Here we turn to 12 films with (001) faces. Their density of states near the Fermi level and surface energy, as calculated with PBEsol in PySCF, are listed in the table that follows.

```
crystal       crystal structure    film  DOS within 0.2 eV of the Fermi level (states/eV per atom)  surface energy (J/m²)
CsSi(001)                  Cmcm  11.7 Å                                                        0.3                  0.318
LaS(001)              rock salt  14.5 Å                                                        0.4                  0.649
PtSb2(001)                 Pa-3   9.7 Å                                                        0.3                  0.980
Al2Cu(001)                 P2/m  13.2 Å                                                        0.3                  1.101
Al12Mo(001)                Im-3   7.5 Å                                                        0.4                  1.279
Pd(001)                     fcc   9.7 Å                                                        2.0                  1.951
PtIrSi2(001)             P2_1/m  18.1 Å                                                        0.2                  2.307
Re2SiGe(001)               P2_1   9.7 Å                                                        0.7                  2.436
HfMoSi(001)                Pnma   8.1 Å                                                        0.6                  2.759
Ta(001)                     bcc  11.5 Å                                                        1.0                  2.879
Ru(001)                     fcc   9.4 Å                                                        1.4                  3.630
Ir(001)                     fcc   3.8 Å                                                        2.2                  5.107
```

We can see a general tendency here: where the density of states near the Fermi level is higher, the surface energy is mostly higher as well. The tendency does not hold for LaS(001) and PtIrSi2(001). With a higher density of states near the Fermi level (0.4 states/eV per atom against 0.2 states/eV per atom), LaS(001) still has a lower surface energy (0.649 J/m² against 2.307 J/m²). In the table, Ir(001) has the highest surface energy and CsSi(001) the lowest, with values of 5.107 J/m² and 0.318 J/m² respectively.